**Phosphorus-doped crystals: gap between filled and empty levels and maximum atomic spin moment**

For 6 phosphorus-doped crystals we calculated the gap between filled and empty levels and maximum atomic spin moment with PBEsol, running GPAW, and the results are summarised below. All structures were relaxed with PBE before these calculations.

| crystal | crystal structure | defect | gap between filled and empty levels (eV) | max. spin moment of an atom (μB) |
|---|---|---|---|---|
| Li3SbTe4 | P-43m | P-doped, cell of 32 atoms | 0.000 | 0.21 |
| GaInO3 | P6_3/mmc | P-doped, cell of 30 atoms | 0.000 | 0.25 |
| Ba2ZrHfO6 | P4/mmm | P-doped, cell of 30 atoms | 0.086 | 0.25 |
| TeO2 | P4_32_12 | P-doped, cell of 24 atoms | 0.019 | 0.26 |
| SnSiO4 | P2_1 | P-doped, cell of 24 atoms | 1.106 | 0.32 |
| SiGeO4 | C2 | P-doped, cell of 36 atoms | 1.204 | 0.33 |

In most cases a crystal with a larger gap between filled and empty levels also has a larger maximum atomic spin moment. Not every pair fits. P-doped Ba2ZrHfO6 has a gap between filled and empty levels of 0.086 eV and P-doped TeO2 one of 0.019 eV, yet the maximum atomic spin moment of P-doped Ba2ZrHfO6 (0.25 μB) is smaller than that of P-doped TeO2 (0.26 μB).